Band gap and ionisation energy of sheets that contain selenium, calculated values

Calculated values of the band gap and ionisation energy are reported here for 9 sheets that contain selenium. All calculations used LDA as implemented in Quantum ESPRESSO 7.5. The crystal structures had been relaxed beforehand with r2SCAN.

| crystal | band gap (eV) | ionisation energy (eV) |
|---|---|---|
| GeSn2Se6 | 0.3 | 6.07 |
| In2SeS | 1.5 | 6.31 |
| Hf2Se3S | 0.7 | 5.94 |
| InSe | 1.3 | 6.15 |
| PtSnSe4 | 0.7 | 5.67 |
| Mo2TeSe2S | 1.4 | 5.48 |
| MoSeS | 1.5 | 5.88 |
| Sb2AsPSe8 | 0.5 | 5.52 |
| Al4GaInTe3Se3 | 1.8 | 5.74 |

Comparing band gap with ionisation energy across the table reveals no clear trend. A mean band gap of 1.5 eV is found for the 3 entries that contain indium, as against 0.8 eV for the others.